Results for films with (11-20) faces: minimum direct gap, mean nearest-neighbour distance and ionisation energy

We calculated the minimum direct gap, mean nearest-neighbour distance and ionisation energy of 17 films with (11-20) faces with PBE, using GPAW. The results are collected in the table.

| crystal | crystal structure | film | minimum direct gap (eV) | mean nearest-neighbour distance (Å) | ionisation energy (eV) |
|---|---|---|---|---|---|
| LiCl(11-20) | wurtzite | 9.8 Å | 5.9 | 2.335 | 7.559 |
| BaSnF6(11-20) | R-3 | 3.8 Å | 5.6 | 2.077 | 9.016 |
| CsKBr2(11-20) | R-3m | 9.9 Å | 3.8 | 3.328 | 5.453 |
| PbAs2O6(11-20) | P-31m | 10.0 Å | 2.8 | 1.887 | 7.269 |
| MgZn2CdS4(11-20) | P3m1 | 7.9 Å | 2.4 | 2.344 | 6.154 |
| Al3InP4(11-20) | P3m1 | 4.0 Å | 2.3 | 2.339 | 5.869 |
| CuCl(11-20) | wurtzite | 5.7 Å | 2.1 | 2.249 | 5.572 |
| AlAs(11-20) | wurtzite | 4.0 Å | 2.1 | 2.422 | 5.698 |
| Al2CS(11-20) | P3m1 | 6.9 Å | 1.6 | 2.001 | 4.896 |
| ZnCdSe2(11-20) | P3m1 | 10.5 Å | 1.5 | 2.499 | 5.734 |
| GaAs(11-20) | wurtzite | 6.1 Å | 1.4 | 2.477 | 5.316 |
| Al2Ga3As5(11-20) | R3m | 8.1 Å | 1.4 | 2.471 | 5.136 |
| InAlN2(11-20) | P3m1 | 8.3 Å | 0.9 | 1.933 | 5.265 |
| Li5Ga5Te8S2(11-20) | – | 11 Å, S at the surface | 0.8 | 2.481 | 5.205 |
| SiSnC2(11-20) | P6_3mc | 6.7 Å | 0.8 | 1.907 | 5.015 |
| GaAlAs2(11-20) | R3m | 6.1 Å | 0.5 | 2.475 | 5.200 |
| Ga2InBiAs2(11-20) | P3m1 | 6.4 Å | 0.3 | 2.597 | 4.714 |

Of the crystals in the table, BaSnF6(11-20) had the highest ionisation energy (9.016 eV) and Ga2InBiAs2(11-20) the lowest ionisation energy (4.714 eV). Crystals with a higher ionisation energy mostly had a larger minimum direct gap as well, though not in every case. InAlN2(11-20) and Al2CS(11-20) went against the tendency. The ionisation energy was higher for InAlN2(11-20) (5.265 eV) than for Al2CS(11-20) (4.896 eV), while the minimum direct gap of InAlN2(11-20) (0.9 eV) was smaller than that of Al2CS(11-20) (1.6 eV). Averaged over the 5 crystals that contain gallium, the ionisation energy was 5.114 eV. For the remaining crystals the mean was 6.125 eV.